Using PBEsol in GPAW, we calculated the formation energy and volume per atom of 9 crystals of space group C2 that contain phosphorus, and the results are listed below.

```
crystal       formation energy (eV/atom)  volume per atom (Å³)
Nb4As3P                            -0.84                 16.73
Zn2Si2As3P                         -0.20                 20.67
NbCrP8                             -0.38                 15.80
MgCdSi2As2P2                       -0.25                 22.12
AuAsP2Se7                           0.08                 26.49
AlCuBi2P2                           0.05                 21.93
Nb4P4SeS3                          -0.92                 16.08
AuAsP2S7                           -0.06                 23.46
AuAsP2O7                           -1.46                 12.88
```

For volume per atom, the extremes are AuAsP2Se7 (26.49 Å³), with the largest value, and AuAsP2O7 (12.88 Å³), with the smallest value. There is a general tendency for the volume per atom to be larger in crystals whose formation energy is higher.

Counterexample: Zn2Si2As3P, formation energy -0.20 eV/atom, volume per atom 20.67 Å³, against MgCdSi2As2P2, formation energy -0.25 eV/atom, volume per atom 22.12 Å³. The formation energy is higher for Zn2Si2As3P, the volume per atom smaller. Splitting the table, the 3 entries that contain niobium come out at a mean volume per atom of 16.20 Å³, compared with 21.26 Å³ for the remainder. The series AuAsP2O7 12.88 Å³, AuAsP2S7 23.46 Å³, AuAsP2Se7 26.49 Å³ swaps a single element for the next one down the same group, and the volume per atom goes up each time.